This table covers 7 crystals that contain indium. Its columns give the Poisson's ratio, formation energy and Debye temperature. The numbers come from PBEsol calculations run in Quantum ESPRESSO 7.5.

| crystal | Poisson's ratio | formation energy (eV/atom) | elastic Debye temperature (K) |
|---|---|---|---|
| InAu2 (I4/mmm) | 0.422 | -0.16 | 144.00 |
| ScInCu2O4 (R-3m) | 0.368 | -1.80 | 390.04 |
| Sc2AlInN4 (P3m1) | 0.349 | -1.21 | 471.58 |
| ScInO3 (P6_3/mmc) | 0.336 | -2.59 | 481.17 |
| InN (rock salt) | 0.255 | 0.12 | 498.05 |
| Y2InN3 (P-3m1) | 0.267 | -1.22 | 518.98 |
| InAlN2 (R3m) | 0.300 | -0.65 | 524.35 |

Which crystal has the highest formation energy? The answer is InN, with 0.12 eV/atom. The lowest formation energy is found for ScInO3, with -2.59 eV/atom. Next, compare the Poisson's ratio with the formation energy. In this table, the two show no clear relation. The table contains 3 crystals that contain scandium. For these, the mean formation energy comes to -1.87 eV/atom. For all others it comes to -0.48 eV/atom.